For this report, the elastic constant C33, minimum direct gap, transverse speed of sound and longitudinal speed of sound of 8 crystals that contain copper were calculated with PBEsol using VASP 6.6.1, and the results are collected in the following table.

```
crystal,structure,C33 (GPa),minimum direct gap (eV),transverse speed of sound (km/s),longitudinal speed of sound (km/s)
BaCuSF,P4/nmm,100,1.504,2.4,4.45
CuBr,wurtzite,89,0.474,1.5,3.62
BaSrCu2S2F2,P4mm,103,1.659,2.5,4.68
Be2AlCuS4,I-42m,145,2.335,4.0,7.20
ScGaCu2O4,P-3m1,441,1.532,3.1,6.40
Ti2AlCuO6,R3,304,1.051,4.1,8.13
Ga3CuP2S2,P-4m2,122,0.708,3.2,5.76
ScInCu2O4,R-3m,365,1.061,2.7,5.96
```

In most cases, the crystals with a higher transverse speed of sound are also the ones whose longitudinal speed of sound is higher, so the two properties tend to rise together. Ga3CuP2S2 does not follow this trend, however: its transverse speed of sound is higher than that of ScGaCu2O4 (3.2 km/s against 3.1 km/s), yet its longitudinal speed of sound, 5.76 km/s, is lower than the 6.40 km/s of ScGaCu2O4.

The 3 crystals that contain oxygen have a mean longitudinal speed of sound of 6.83 km/s, compared with 5.14 km/s for the rest. Of all the crystals in the table, Ti2AlCuO6 has the highest longitudinal speed of sound at 8.13 km/s, while CuBr has the lowest longitudinal speed of sound at 3.62 km/s.